Table: volume per atom and density of crystals of three elements

We look at 8 crystals of three elements. Their volume per atom and density were calculated with PBE. The code was VASP 6.6.1. With PBE, volumes tend to come out slightly too large. Densities are then slightly too low.

```
crystal          structure  volume per atom (Å³)  density (g/cm³)
ZrRuN2              P4/mmm                  10.5             8.68
TaNb2O5                 Cm                  11.9             7.79
ZnTlBr3   cubic perovskite                  29.3             5.78
Ga3AlAs4             P-4m2                  23.7             4.70
Ba2BCl              P6/mmm                  37.2             3.58
K3TaO3                Cmcm                  23.2             3.54
K3TeH                Pm-3m                  31.4             2.60
KSnS3               P4/mmm                  33.3             2.54
```

The volume per atom ranges from 10.5 Å³ for ZrRuN2 to 37.2 Å³ for Ba2BCl. There is a tendency here. A higher density mostly means a smaller volume per atom.

The tendency does not hold for ZnTlBr3 and K3TaO3. The density is 5.78 g/cm³ for ZnTlBr3 and 3.54 g/cm³ for K3TaO3. The volume per atom is 29.3 Å³ for ZnTlBr3 and 23.2 Å³ for K3TaO3, so larger for ZnTlBr3. ZnTlBr3 is denser than K3TaO3, although its volume per atom is larger. The reason is atomic mass. The atoms of ZnTlBr3 weigh 102 u on average, against 49 u for K3TaO3. Density is mean atomic mass over volume per atom, so this explains the difference fully.